Calculated values of the density and lattice parameter a for 10 crystals of space group Fd-3m that contain oxygen are collected in the table. The calculations used MACE-MPA-0 in MACE. The mean atomic mass is not a result of the calculations. It follows directly from the formula.

| crystal | mean atomic mass (u) | density (g/cm³) | a (Å) |
|---|---|---|---|
| MgZnO2 | 30.4 | 5.1 | 8.59 |
| Fe3O4 | 33.1 | 4.8 | 8.62 |
| Sc2Ge2O7 | 31.6 | 5.0 | 9.72 |
| Si2Bi2O7 | 53.3 | 7.9 | 9.94 |
| Ge2Bi2O7 | 61.4 | 8.3 | 10.25 |
| NaTaO3 | 50.4 | 5.8 | 10.50 |
| TaAgO3 | 67.4 | 7.6 | 10.54 |
| Ca2Ta2O7 | 50.4 | 6.3 | 10.56 |
| Lu2Pb2O7 | 79.7 | 9.8 | 10.58 |
| Sn2Bi2O7 | 69.8 | 8.3 | 10.71 |

At the top of the range of lattice parameter a is Sn2Bi2O7 with 10.71 Å. At the bottom is MgZnO2 with 8.59 Å. On the whole, the lattice parameter a is larger where the mean atomic mass is higher. Against this tendency, Ge2Bi2O7 has a higher mean atomic mass than Ca2Ta2O7 (61.4 u against 50.4 u) and still a smaller lattice parameter a (10.25 Å against 10.56 Å).